The table lists the ionisation energy and band gap of 17 single layers, as calculated with r2SCAN+D3(BJ) in VASP. The calculations were performed on structures previously relaxed at the PBE+D3(BJ) level.

| crystal | ionisation energy (eV) | band gap (eV) |
|---|---|---|
| MgCl2 | 8.63 | 7.0 |
| Mg2ZnCl6 | 8.45 | 5.8 |
| ZnCdCl4 | 8.23 | 4.8 |
| MgBr2 | 7.72 | 5.7 |
| MgI2 | 6.67 | 4.2 |
| GaS | 6.57 | 2.9 |
| CdGeI6 | 6.35 | 0.5 |
| Al2SeS | 6.31 | 2.4 |
| SnPb3I8 | 6.19 | 2.6 |
| GeSn3Se8 | 6.17 | 0.6 |
| GaSe | 6.12 | 2.5 |
| Bi2Sb4Te3Se6 | 5.70 | 1.1 |
| Ge2AsP | 5.65 | 1.9 |
| SiP2 | 5.60 | 1.5 |
| Sb4Te3S3 | 5.34 | 0.8 |
| LaBiS2O | 5.28 | 1.1 |
| As2Te3 | 4.87 | 0.8 |

The band gap is mostly larger where the ionisation energy is higher. Against this trend, the band gap of CdGeI6 (0.5 eV) is smaller than that of Ge2AsP (1.9 eV), even though the ionisation energy of CdGeI6 (6.35 eV) is higher than that of Ge2AsP (5.65 eV). The highest ionisation energy in the table is found for MgCl2 (8.63 eV), the lowest for As2Te3 (4.87 eV).